# Table of density of states near the Fermi level, band gap and lattice parameter a for crystals of space group R-3m that contain tellurium

Below are the density of states near the Fermi level, band gap and lattice parameter a of 11 crystals of space group R-3m that contain tellurium. The values come from r2SCAN+D3(BJ) calculations done in VASP 6.6.1, not from measurement. No calculation was needed for the mean atomic mass, which is given by the formula.

\begin{tabular}{lrrrr}
\hline
crystal & DOS within 0.2 eV of the Fermi level (states/eV per atom) & band gap (eV) & mean atomic mass (u) & a (Å) \\
\hline
As4Te3 & 0.08 & 0.00 & 97 & 3.99 \\
Al2TeSe2 & 0.13 & 0.00 & 68 & 3.76 \\
HfTe2 & 0.17 & 0.00 & 145 & 3.96 \\
In2Te3 & 0.22 & 0.00 & 122 & 4.27 \\
Ga2TeSe2 & 0.26 & 0.00 & 85 & 3.77 \\
Ti2PTe2 & 0.41 & 0.00 & 76 & 3.63 \\
Ga2GeTe4 & 0.41 & 0.00 & 103 & 3.94 \\
Al2GeTe4 & 0.41 & 0.00 & 91 & 3.92 \\
PtTe & 0.44 & 0.00 & 161 & 3.96 \\
SnTe2 & 0.53 & 0.00 & 125 & 4.16 \\
Sc2GeTe4 & 0.74 & 0.00 & 96 & 3.92 \\
\hline
\end{tabular}

At the top of the range in lattice parameter a sits In2Te3 with 4.27 Å, and at the bottom Ti2PTe2 with 3.63 Å. As a rule, the lattice parameter a tends to be larger where the mean atomic mass is higher. Compare PtTe and In2Te3: PtTe has a higher mean atomic mass, 161 u against 122 u, and still its lattice parameter a of 3.96 Å is smaller than the 4.27 Å of In2Te3.